# Hafnium-doped crystals: calculated substitution energy and distance to the site's neighbours

We calculated the substitution energy and distance to the site's neighbours of 9 hafnium-doped crystals with MACE-MPA-0, using MACE, and the results are collected in the following table.

| crystal | crystal structure | defect | substitution energy (eV) | mean distance to neighbours (Å) |
|---|---|---|---|---|
| TaRe2 | I4/mmm | Hf-doped, cell of 27 atoms | -1.003 | 2.794 |
| ZrTiN2 | R-3m | Hf-doped, cell of 28 atoms | -0.328 | 2.200 |
| ScOs2 | P6_3/mmc | Hf-doped, cell of 36 atoms | -0.065 | 3.092 |
| Y3ScO6 | R3 | Hf-doped, cell of 30 atoms | 0.129 | 2.133 |
| ScAl2InO6 | R3 | Hf-doped, cell of 40 atoms | 0.177 | 2.109 |
| WSi2 | I4/mmm | Hf-doped, cell of 27 atoms | 0.299 | 2.672 |
| LaLuF6 | P2/m | Hf-doped, cell of 32 atoms | 1.393 | 2.155 |
| LaSb | rock salt | Hf-doped, cell of 32 atoms | 2.081 | 3.056 |
| CaB6 | Pm-3m | Hf-doped, cell of 56 atoms | 2.662 | 3.101 |

No clear relation between the distance to the site's neighbours and the substitution energy is apparent in these data. The distance to the site's neighbours of Hf-doped ScOs2 (3.092 Å) is close to that of Hf-doped LaSb (3.056 Å), whereas the substitution energy is clearly different, -0.065 eV against 2.081 eV.